GPAW calculations at the WC level provide the effective electron mass and band gap listed here for 9 crystals of four elements. r2SCAN was used beforehand to relax the crystal structures.

```
crystal       structure  electron mass (mₑ)  band gap (eV)
Cu2GePbS4           I-4                 0.4           0.55
Al3Ga3Sb2As4         Cm                 0.1           0.58
Cs5Rb6NaO12        Pmm2                 0.8           1.37
CsRb6Na5O12        Pmm2                 2.5           1.44
Sc2CuAgO4         P-6m2                 0.8           1.86
K2TaNbO6             Cm                 0.5           2.14
AlGaCdS4            I-4                 0.2           2.32
Al3GaCd2S8           C2                 0.2           2.45
Sc3Al3Ga2N8          Pm                 0.3           2.78
```

Effective electron mass ranges from 0.1 mₑ for Al3Ga3Sb2As4 to 2.5 mₑ for CsRb6Na5O12. In these data, band gap and effective electron mass do not appear to be related in any clear way. The 4 crystals that contain oxygen have a mean effective electron mass of 1.1 mₑ, the others one of 0.2 mₑ.

Calculations at the WC level usually give band gaps smaller than those measured.